Calculations with SevenNet-0 in SevenNet 0.13.0 give the Debye temperature and minimum optical phonon frequency of the 9 crystals that contain magnesium listed in the table below.

\begin{tabular}{lrrr}
\hline
crystal & structure & elastic Debye temperature (K) & min. optical phonon at Γ (cm⁻¹) \\
\hline
CaMg2Sn2S5 & I4/mmm & 265.8 & 27.1 \\
MgZn4O5 & R3m & 406.2 & 56.9 \\
MgZn2CdS4 & Cm & 294.9 & 59.4 \\
MgZn2 & cubic Laves & 189.7 & 62.1 \\
Mg2GaIn3O8 & R-3m & 444.7 & 76.2 \\
MgCo2O3 & Imm2 & 372.5 & 96.7 \\
Mg3N2O8 & P2\_1/c & 572.1 & 102.6 \\
Mg3CdO4 & P2/m & 566.5 & 104.2 \\
MgGeN2 & P2\_1/c & 549.8 & 116.7 \\
\hline
\end{tabular}

On the whole, the Debye temperature is higher where the minimum optical phonon frequency is higher. This is a tendency, not a strict law. The tendency does not hold for MgZn2 and MgZn4O5. Here the crystal with the higher minimum optical phonon frequency, MgZn2 (62.1 cm⁻¹ against 56.9 cm⁻¹), has the lower Debye temperature: 189.7 K against 406.2 K.